**Calculated energy above the bulk and mean nearest-neighbour distance of sheets that contain cadmium**

The following table gives energy above the bulk and mean nearest-neighbour distance for 7 sheets that contain cadmium. Each value is a calculated one. The method is SevenNet-0+D3(BJ), and the program is SevenNet 0.13.0.

| crystal | form | energy above the bulk (J/m²) | mean nearest-neighbour distance (Å) |
|---|---|---|---|
| CdI2O6 | single layer | 0.833 | 1.901 |
| In2Cd2O5 | single layer | 0.391 | 2.250 |
| CdPSe3 | single layer | 0.323 | 2.330 |
| CdGeBr6 | single layer | 0.154 | 2.556 |
| CdCl2 | 2 layers | 0.184 | 2.660 |
| ZnCdBr4 | single layer | 0.175 | 2.675 |
| CdI2 | 2 layers | 0.220 | 3.003 |

Crystals with a larger mean nearest-neighbour distance mostly have a lower energy above the bulk. An exception is CdI2. Its mean nearest-neighbour distance of 3.003 Å is larger than the 2.556 Å of CdGeBr6. Its energy above the bulk of 0.220 J/m² is higher than the 0.154 J/m² of CdGeBr6.